The values in the following table, the substitution energy and density of states near the Fermi level of 6 point defects in crystals that contain cobalt, were obtained from PBE calculations in the unnamed plane-wave code.

```
crystal     crystal structure                      defect  substitution energy (eV)  DOS within 0.4 eV of the Fermi level (states/eV per atom)
CoSi2                fluorite  Cu-doped, cell of 24 atoms                      1.39                                                        0.3
CoCuSi4                  R-3m  Pd-doped, cell of 24 atoms                     -1.07                                                        0.3
CoNi3Si4                   R3  Ge-doped, cell of 32 atoms                      0.76                                                        0.4
InCoCuSb               Pmn2_1  Mg-doped, cell of 32 atoms                      0.01                                                        0.6
La2FeCoSi2              P-4m2  Ga-doped, cell of 24 atoms                      0.96                                                        0.7
Ta4Co2N                 Fd-3m  Cu-doped, cell of 28 atoms                      0.54                                                        0.9
```

For these crystals, there is no evident connection between the density of states near the Fermi level and the substitution energy.

We treat the defects as neutral, and their energies are taken relative to the pure elements with which atoms are exchanged.